**Comparing crystals of space group Cc that contain oxygen by effective electron mass and volume per atom**

The table below lists the effective electron mass and volume per atom of 8 crystals of space group Cc that contain oxygen, all calculated with PBEsol in the unnamed code.

| crystal | electron mass (mₑ) | volume per atom (Å³) |
|---|---|---|
| SiSnN2O | 0.40 | 14.896 |
| SiGeN2O | 0.43 | 12.878 |
| Sc4Ga2Ge3O15 | 0.46 | 12.098 |
| HfSiN2O | 0.60 | 15.104 |
| NaH3SeO5 | 0.66 | 11.651 |
| VNiAsO6 | 1.39 | 12.515 |
| ZrSiN2O | 2.19 | 15.318 |
| AgHgAsO3 | 2.38 | 14.745 |

Plotting the volume per atom against the effective electron mass for these crystals would give a scatter with no clear trend. The effective electron mass spans the range from 0.40 mₑ for SiSnN2O to 2.38 mₑ for AgHgAsO3.